# Crystals that contain germanium and their formation energy, minimum direct gap and minimum optical phonon frequency

The table lists 11 crystals that contain germanium. For each one it gives the formation energy, minimum direct gap and minimum optical phonon frequency. All values were calculated with r2SCAN in the unnamed plane-wave code.

| crystal | structure | formation energy (eV/atom) | minimum direct gap (eV) | min. optical phonon at Γ (cm⁻¹) |
|---|---|---|---|---|
| Si3GeO8 | C2 | −2.692 | 5.62 | 60.9 |
| MgSc2GeO6 | P2_1/c | −3.066 | 5.06 | 115.8 |
| HfGeO4 | P-42_1m | −2.701 | 3.26 | 94.0 |
| Zn4SiGeO8 | I-4 | −1.986 | 3.09 | 95.5 |
| Li2ZnGeTe2Se2 | P1 | −0.757 | 1.84 | 54.7 |
| Si7Ge | R3m | 0.005 | 1.64 | 82.6 |
| Be2GeSnAs4 | I-4 | −0.244 | 1.23 | 92.6 |
| Zn2SiGeAs4 | I-4 | −0.257 | 1.08 | 77.9 |
| Ti4PdPt3Ge4 | P-43m | −0.904 | 1.05 | 106.8 |
| HfGeS4 | I4_1/a | −0.936 | 0.86 | 85.3 |
| MgGeSbN | P3m1 | −0.207 | 0.39 | 109.5 |

- Compare the formation energy and minimum direct gap columns. Mostly, where the formation energy is higher, the minimum direct gap is smaller.
- The trend is not strict. For Si7Ge the formation energy is 0.005 eV/atom, for HfGeS4 it is −0.936 eV/atom. So Si7Ge has the higher formation energy. But the minimum direct gap of Si7Ge (1.64 eV) is larger than that of HfGeS4 (0.86 eV).
- The formation energy of Si3GeO8 is −2.692 eV/atom. That of HfGeO4 is −2.701 eV/atom, almost the same. Still, their minimum direct gap values differ clearly: 5.62 eV and 3.26 eV.